The table below gives the Grüneisen parameter, Debye temperature and Poisson's ratio of 16 crystals that contain lanthanum, as calculated with PBEsol in VASP.

```
crystal    structure  Grüneisen parameter at 300 K  elastic Debye temperature (K)  Poisson's ratio
LaHg2         P6/mmm                           2.2                            179            0.297
LaSn3     Cu3Au type                           2.1                            229            0.280
La2TeS        P4/mmm                           2.0                            245            0.307
LaScP2        P4/mmm                           1.9                            393            0.244
LaPt            Cmcm                           1.8                            170            0.382
La2PTe        P4/mmm                           1.7                            267            0.273
La4Sb3P        Pm-3m                           1.7                            244            0.268
La4SeS3        Pm-3m                           1.7                            299            0.292
La4P3Te        Pm-3m                           1.6                            298            0.261
La4SeSO4        C2/m                           1.6                            357            0.286
La2AsP        P4/mmm                           1.5                            302            0.253
La4AsP3        Pm-3m                           1.5                            313            0.253
LaOs2Si2      I4/mmm                           1.4                            353            0.268
LaFe2P2       I4/mmm                           1.2                            471            0.240
La2O3           R-3c                           1.0                            332            0.327
LaYV2O8        I-4m2                           0.6                            421            0.351
```

The largest Grüneisen parameter in the table is found for LaHg2 (2.2), and the smallest for LaYV2O8 (0.6). The Debye temperature and the Grüneisen parameter broadly run in opposite directions: the crystals with a higher Debye temperature mostly have a smaller Grüneisen parameter. This does not hold for LaScP2 and La4P3Te. The Debye temperature of LaScP2 is higher (393 K against 298 K), but its Grüneisen parameter is larger, at 1.9 against 1.6. For the 3 crystals that contain oxygen, the mean Grüneisen parameter is 1.1. For the remaining ones, it is 1.7.